This table holds calculated values for 10 crystals that contain phosphorus. It gives their minimum direct gaps. MS2 in GPAW 26.7.0 was used. All structures had been relaxed with PBE first. That is a different method from the one used here. Mean atomic mass is fixed by the formula. It is not an output of the calculations.

| crystal | mean atomic mass (u) | minimum direct gap (eV) |
|---|---|---|
| GaP (wurtzite) | 50.3 | 1.764 |
| AlP (wurtzite) | 29.0 | 2.982 |
| In4B3P7 (Cm) | 50.6 | 0.546 |
| AlP (zinc blende) | 29.0 | 3.950 |
| AlPO4 (P2_1) | 20.3 | 5.926 |
| AlB2AsP2 (P3m1) | 30.9 | 2.064 |
| Ga2AsP (Pmc2_1) | 61.3 | 1.269 |
| K6AsP (P-6m2) | 42.6 | 0.472 |
| Ga2AsP (Pmn2_1) | 61.3 | 1.183 |
| Ga4As3P (Cm) | 66.8 | 0.939 |

The minimum direct gap and the mean atomic mass tend to move in opposite directions. A larger minimum direct gap mostly goes with a lower mean atomic mass. The tendency does not hold for Ga2AsP (Pmc2_1) and K6AsP. The minimum direct gap of Ga2AsP (Pmc2_1) is larger (1.269 eV, against 0.472 eV for K6AsP). Its mean atomic mass is higher (61.3 u, against 42.6 u).

The largest value of the minimum direct gap is 5.926 eV, for AlPO4. The smallest is 0.472 eV, for K6AsP. Among the crystals, 4 contain aluminium. On average, their minimum direct gap is 3.731 eV. The remaining crystals average 1.029 eV.